## Values of mean nearest-neighbour distance and formation energy for crystals of space group Amm2 that contain nitrogen

This table lists the mean nearest-neighbour distance and formation energy of 15 crystals of space group Amm2 that contain nitrogen, calculated with PBE in Quantum ESPRESSO 7.5.

| crystal | mean nearest-neighbour distance (Å) | formation energy (eV/atom) |
|---|---|---|
| ScInN2 | 2.26 | -0.758 |
| Nb6Si2CN3 | 2.28 | -0.388 |
| Zr3VCN3 | 2.22 | -1.354 |
| Ti3VCN3 | 2.10 | -1.396 |
| Hf3MoN2 | 2.15 | -1.004 |
| TiVWN3 | 2.12 | -1.030 |
| Hf3VCN3 | 2.21 | -1.383 |
| Zr3HfCN3 | 2.29 | -1.584 |
| Zr2HfTiN2 | 2.19 | -1.246 |
| Ta3CN2 | 2.10 | -0.902 |
| TaW3N4 | 2.20 | -0.348 |
| ZrHf3N2 | 2.24 | -1.243 |
| Al4AsN3 | 1.99 | -0.777 |
| Nb5MoN6 | 2.20 | -0.991 |
| Al4P3N | 2.16 | -0.607 |

The formation energy ranges from -1.584 eV/atom for Zr3HfCN3 up to -0.348 eV/atom for TaW3N4. The mean nearest-neighbour distance doesn't follow the formation energy in any obvious pattern across this table.